Results for crystals that contain zirconium: phonon-limited resistivity at 300 K, bulk modulus, Debye temperature and electron mean free path at 300 K

For 14 crystals that contain zirconium, the table gives the phonon-limited resistivity at 300 K, bulk modulus, Debye temperature and electron mean free path at 300 K, all calculated in the unnamed plane-wave code at the PBEsol level.

```
crystal     structure  resistivity from phonons at 300 K (μΩ cm)  bulk modulus (GPa)  elastic Debye temperature (K)  electron mean free path at 300 K (nm)
ZrHfTi2Si4         Pm                                         21              155.36                            532                                     15
ZrTaNb2N4        P3m1                                         23              324.89                            673                                     13
ZrHfSiB        P4/mmm                                         11              142.53                            398                                     11
ZrNbN            P3m1                                         33              212.35                            491                                      9
Zr3TaC4         Pm-3m                                         18              263.48                            676                                      9
ZrTa3Al2C2       P3m1                                         22              185.93                            472                                      8
ZrN         rock salt                                         11              270.55                            682                                      6
ZrHf3N4        I4/mmm                                         12              281.49                            534                                      6
ZrNiGe2        P4/nmm                                         26              134.30                            419                                      6
ZrHf3N4          Pmmm                                         12              280.32                            541                                      6
Zr2Ta2VN5       P-6m2                                         35              298.00                            640                                      5
ZrNbC2           Pmmn                                         23              277.43                            750                                      5
ZrHf2TaN4       I-4m2                                         23              297.86                            532                                      3
ZrTaSi2          R-3m                                         47              143.24                            353                                      3
```

Among these, ZrTaNb2N4 has the highest bulk modulus (324.89 GPa) and ZrNiGe2 has the lowest bulk modulus (134.30 GPa). In most cases, the crystals with a higher bulk modulus also show a higher Debye temperature. ZrHf2TaN4 doesn't follow this tendency: its bulk modulus is higher than that of Zr3TaC4 (297.86 GPa against 263.48 GPa), yet its Debye temperature is lower (532 K against 676 K). ZrHf3N4 (Pmmm) and ZrNbC2 nearly match in bulk modulus (280.32 GPa and 277.43 GPa), while their values of Debye temperature, 541 K and 750 K, are clearly apart.